Below: distance to the site's neighbours, density of states near the Fermi level and change in volume per atom for 8 point defects in crystals that contain molybdenum, as calculated with r2SCAN in VASP 6.6.1.

\begin{tabular}{lrrrrr}
\hline
crystal & crystal structure & defect & mean distance to neighbours (Å) & DOS within 0.4 eV of the Fermi level (states/eV per atom) & change in volume (\%) \\
\hline
MoSi4C5 & P3m1 & Sb-doped, cell of 40 atoms & 2.0868 & 0.21 & 1.9 \\
HfMoN2 & P-6 & 11.1\% Zr & 2.1167 & 0.19 & 0.2 \\
Mo2C & Pbcn & B-doped, cell of 24 atoms & 2.1468 & 0.53 & 0.6 \\
ReMoTe2S2 & Imm2 & 25\% Sb & 2.6712 & 0.49 & 2.1 \\
GaMo3 & Pm-3n & 12.5\% Zn & 2.7590 & 0.41 & 0.0 \\
NbMo2 & P-3m1 & 16.7\% Ta & 2.7771 & 0.53 & 0.1 \\
Mo & bcc & 6.25\% Sr & 2.8319 & 0.61 & 3.4 \\
WMo & CsCl type & 12.5\% Pb & 2.8382 & 0.51 & 2.6 \\
\hline
\end{tabular}

The density of states near the Fermi level ranged from 0.19 states/eV per atom for HfMoN2 with 11.1% Zr up to 0.61 states/eV per atom for Mo with 6.25% Sr. In most cases, a crystal with a larger distance to the site's neighbours also showed a higher density of states near the Fermi level. Against this tendency, the density of states near the Fermi level of GaMo3 with 12.5% Zn (0.41 states/eV per atom) was lower than that of B-doped Mo2C (0.53 states/eV per atom), even though GaMo3 with 12.5% Zn had the larger distance to the site's neighbours (2.7590 Å against 2.1468 Å).